In the following table, 14 crystals that contain zinc are compared by their bulk modulus and volume per atom, each value calculated with SevenNet-l3i5 in SevenNet 0.13.0.

| crystal | structure | bulk modulus (GPa) | volume per atom (Å³) |
|---|---|---|---|
| ZnPbSb4O12 | P-31m | 101 | 13.7 |
| Mg3Zn4CdO8 | Pm | 118 | 12.9 |
| Mg2Zn5CdO8 | Pm | 122 | 12.9 |
| ZnSiO3 | R32 | 202 | 9.2 |
| Zn2CdSnO4 | C2/m | 91 | 13.1 |
| Zn7HgSe8 | Pm | 54 | 24.6 |
| MgZn2SnO4 | C2/m | 94 | 12.1 |
| TiZnSeC | R3m | 46 | 19.1 |
| MgZn2CdSn2O8 | C2/m | 135 | 12.6 |
| Zn3GaNi3Sb | Amm2 | 123 | 14.1 |
| ZnCdCuO3 | P3m1 | 113 | 13.6 |
| ZnCdHgSe3 | Imm2 | 47 | 28.0 |
| Zn2AlInO5 | P6_3/mmc | 155 | 11.8 |
| CaZn3O4 | P-43m | 109 | 13.6 |

ZnCdHgSe3 has the largest volume per atom in the table, 28.0 Å³, and ZnSiO3 the smallest volume per atom, 9.2 Å³. Where the volume per atom is larger, the bulk modulus is mostly lower. Compared with MgZn2SnO4, Zn3GaNi3Sb has the larger volume per atom (14.1 Å³ against 12.1 Å³). Even so, its bulk modulus is higher: 123 GPa against 94 GPa. Taken on their own, the 3 crystals that contain selenium give a mean volume per atom of 23.9 Å³, against 12.7 Å³ for the rest.